We calculated minimum direct gap and density for 9 crystals that contain gallium. The runs used PBE in VASP. Results are in the table. Caveat: a calculated result does not mean the crystal can be made. Some of these crystals exist only on paper.

| crystal | structure | minimum direct gap (eV) | density (g/cm³) |
|---|---|---|---|
| AlGaBi2O6 | R-3 | 2.706 | 8.595 |
| LiGaSn2O6 | R3 | 2.022 | 5.970 |
| Al2GaInP4 | Pm | 1.322 | 3.398 |
| Ga6AsP5 | Pmm2 | 1.250 | 4.212 |
| Ga2InBN4 | Cm | 1.124 | 5.986 |
| AlGa3As2P2 | Pmm2 | 1.093 | 4.185 |
| Al2Ga2As3P | Cm | 0.874 | 4.066 |
| AlGaCd3SnO8 | Cm | 0.693 | 6.181 |
| AlGa2SbAs2 | Cm | 0.315 | 4.719 |

No clear link between the density and the minimum direct gap appears in these results. The density ranges from 3.398 g/cm³ for Al2GaInP4 to 8.595 g/cm³ for AlGaBi2O6. The 3 crystals that contain oxygen have a mean density of 6.915 g/cm³. The others average 4.428 g/cm³.